For 10 films with (100) faces that contain oxygen, Quantum ESPRESSO calculations at the PBEsol level give the band gap, ionisation energy and electron affinity shown below. The geometries come from an earlier relaxation with PBE.

```
crystal         crystal structure                    film  band gap (eV)  ionisation energy (eV)  electron affinity (eV)
ZrHfO4(100)                 I-4m2                   8.0 Å          3.910                     6.8                    2.86
LiNO2(100)                   Imm2                   9.9 Å          2.551                     6.4                    3.82
TiO2(100)                       –   9 Å, O at the surface          2.410                     7.7                    5.30
SiO2(100)                I4_1/amd                   7.1 Å          4.279                     7.2                    2.93
ZrO2(100)                  Pca2_1                  10.6 Å          3.716                     7.1                    3.42
LaNbSi2O8(100)              I-4m2                  10.4 Å          2.380                     6.9                    4.57
HfO2(100)                P4_2/nmc                   7.2 Å          3.861                     6.0                    2.10
Si3Se2O4(100)                   –  8 Å, Se at the surface          3.406                     5.8                    2.38
YTaO4(100)                  I-4m2                   4.0 Å          4.349                     7.1                    2.72
Nb2O5(100)                   C2/m                  12.9 Å          1.578                     5.9                    4.33
```

As band gap rises, electron affinity mostly falls. Against this tendency, the band gap of SiO2(100) exceeds that of Si3Se2O4(100) (4.279 eV against 3.406 eV), while its electron affinity is larger: 2.93 eV against 2.38 eV. The largest band gap belongs to YTaO4(100) (4.349 eV), the smallest to Nb2O5(100) (1.578 eV).